The table below lists the minimum optical phonon frequency and Poisson's ratio of 15 crystals of space group C2/m, as calculated with MACE-MPA-0 in MACE.

| crystal | min. optical phonon at Γ (cm⁻¹) | Poisson's ratio |
|---|---|---|
| Ta2VMoC4 | 63 | 0.270 |
| Co3Ni2Si10 | 109 | 0.341 |
| YCu3Au2O6 | 46 | 0.409 |
| Fe2Ni3Pt3 | 59 | 0.339 |
| Co2NiPdSi8 | 69 | 0.378 |
| Li2ZrNiO4 | 124 | 0.264 |
| HfPtSn2Se8 | -30 | 0.282 |
| Fe2PdPt | 100 | 0.326 |
| FeAu3 | 55 | 0.392 |
| InCo2 | 67 | 0.360 |
| Sr2LaTaAs4 | 24 | 0.256 |
| CoNi3 | 134 | 0.291 |
| Sr2HfRuO6 | 56 | 0.347 |
| Hf5NbC6 | 118 | 0.219 |
| KScHf2O6 | -53 | 0.294 |

At the upper end of the range of Poisson's ratios stands YCu3Au2O6 with 0.409, and at the lower end Hf5NbC6 with 0.219. In these data the minimum optical phonon frequency shows no consistent dependence on the Poisson's ratio. With Poisson's ratios of 0.291 and 0.294, CoNi3 and KScHf2O6 are almost alike in this respect, whereas their minimum optical phonon frequencies, 134 cm⁻¹ and -53 cm⁻¹, are clearly apart. A phonon frequency shown as negative in the table is in fact imaginary, and the occurrence of such a frequency means that this form of the structure is not stable.